The following 8 crystals of two elements were calculated with PBEsol in GPAW, and the table gives their basal-plane product of resistivity and mean free path, basal-plane Drude plasma energy and mean nearest-neighbour distance.

<table>
<tr><th>crystal</th><th>basal-plane product of resistivity and mean free path (×10⁻¹⁶ Ω m²)</th><th>basal-plane Drude plasma energy (eV)</th><th>mean nearest-neighbour distance (Å)</th></tr>
<tr><td>WC (WC type)</td><td>23.61</td><td>3.340</td><td>2.1907</td></tr>
<tr><td>LaHg2 (P6/mmm)</td><td>17.15</td><td>4.293</td><td>3.0628</td></tr>
<tr><td>NaHg2 (P6/mmm)</td><td>15.48</td><td>5.907</td><td>3.0002</td></tr>
<tr><td>NbW4 (R-3m)</td><td>9.21</td><td>7.167</td><td>2.7380</td></tr>
<tr><td>AuSn (NiAs type)</td><td>10.24</td><td>7.648</td><td>2.8233</td></tr>
<tr><td>Nb2W (P-3m1)</td><td>6.02</td><td>7.769</td><td>2.7881</td></tr>
<tr><td>Ta2W (I4/mmm)</td><td>5.26</td><td>7.779</td><td>2.7713</td></tr>
<tr><td>RuOs (WC type)</td><td>5.75</td><td>8.178</td><td>2.6486</td></tr>
</table>

The basal-plane product of resistivity and mean free path ranges from 5.26 ×10⁻¹⁶ Ω m² for Ta2W to 23.61 ×10⁻¹⁶ Ω m² for WC. There is a tendency for the basal-plane product of resistivity and mean free path to be smaller in crystals whose basal-plane Drude plasma energy is higher, with some exceptions. The tendency does not hold for AuSn compared with NbW4. With a higher basal-plane Drude plasma energy (7.648 eV, against 7.167 eV for NbW4), AuSn has a larger basal-plane product of resistivity and mean free path, 10.24 ×10⁻¹⁶ Ω m² against 9.21 ×10⁻¹⁶ Ω m².